Maximum shift of a host atom, defect formation energy and outward shift of the neighbours for a set of point defects in crystals that contain aluminium

This file holds maximum shift of a host atom, defect formation energy and outward shift of the neighbours for 6 point defects in crystals that contain aluminium. The values come from PET-OMat-S+D3(BJ) calculations run in UPET.

```
crystal   crystal structure                                             defect  max. shift of a host atom (Å)  defect formation energy (eV)  mean outward shift of neighbours (Å)
GaAlAs2                  C2  Ga-on-Al antisite (site 2 of 2), cell of 36 atoms                           0.01                          0.24                                  0.01
Al5GaSb6               P3m1  Al-on-Sb antisite (site 1 of 6), cell of 48 atoms                           0.08                          2.35                                 -0.08
AlBPN                 P-6m2                        B vacancy, cell of 35 atoms                           0.18                          2.78                                 -0.18
Al4SbP3                Amm2          P vacancy (site 1 of 2), cell of 31 atoms                           0.75                          3.09                                 -0.09
Al5AsP4                 R3m          P vacancy (site 1 of 4), cell of 29 atoms                           0.25                          4.04                                 -0.18
AlGaO3                  R32                       Ga vacancy, cell of 39 atoms                           0.34                          8.80                                  0.14
```

The largest maximum shift of a host atom belongs to the P vacancy in Al4SbP3 (0.75 Å). The smallest maximum shift of a host atom belongs to the Ga-on-Al antisite in GaAlAs2 (0.01 Å). Crystals with a larger maximum shift of a host atom mostly have a higher defect formation energy as well. There are exceptions. The P vacancy in Al4SbP3 is an exception. Its maximum shift of a host atom is larger than that of the P vacancy in Al5AsP4 (0.75 Å against 0.25 Å). Yet its defect formation energy is lower: 3.09 eV against 4.04 eV. The 3 crystals that contain gallium have a mean maximum shift of a host atom of 0.14 Å. The others have a mean of 0.39 Å. Defect energies refer to neutral defects. Any atom added or removed comes from or goes to its pure element.